## Results for crystals of space group P6_3/mmc: density, minimum direct gap and mean nearest-neighbour distance

Below, the density, minimum direct gap and mean nearest-neighbour distance are listed for 9 crystals of space group P6_3/mmc. These values were obtained from calculations with rVV10 in VASP. The mean atomic mass is not a result of the calculations but follows directly from the formula.

| crystal | density (g/cm³) | mean atomic mass (u) | minimum direct gap (eV) | mean nearest-neighbour distance (Å) |
|---|---|---|---|---|
| BN | 2.27 | 12.4 | 3.591 | 1.452 |
| AlS | 2.21 | 29.5 | 2.411 | 2.336 |
| WO2 | 10.11 | 71.9 | 1.445 | 2.074 |
| MoSe2 | 6.56 | 84.6 | 1.299 | 2.574 |
| GaS | 3.80 | 50.9 | 1.075 | 2.374 |
| Si | 2.26 | 28.1 | 1.020 | 2.370 |
| WTe2 | 9.06 | 146.3 | 0.893 | 2.774 |
| GaSe | 4.78 | 74.3 | 0.339 | 2.499 |
| InS | 4.50 | 73.4 | 0.297 | 2.569 |

The density is highest for WO2 (10.11 g/cm³) and lowest for AlS (2.21 g/cm³). Where the density is higher, the mean atomic mass is mostly higher too. Against this tendency, BN has a higher density than AlS (2.27 g/cm³ against 2.21 g/cm³) and still a lower mean atomic mass (12.4 u against 29.5 u). Another case of this kind is given by WO2 and MoSe2. The density of WO2 is higher, at 10.11 g/cm³ against 6.56 g/cm³, but the mean atomic mass of WO2 is lower, with 71.9 u compared with 84.6 u for MoSe2. Although the atoms of MoSe2 are heavier, it is the less dense of the two because they take up more room, with a volume per atom of 21.42 Å³ against 11.82 Å³ for WO2. Density is the mean atomic mass divided by the volume per atom, so the larger volume outweighs the extra mass. When one element is exchanged for heavier members of the same group, as in AlS 2.21 g/cm³, GaS 3.80 g/cm³, InS 4.50 g/cm³, the density rises at each step.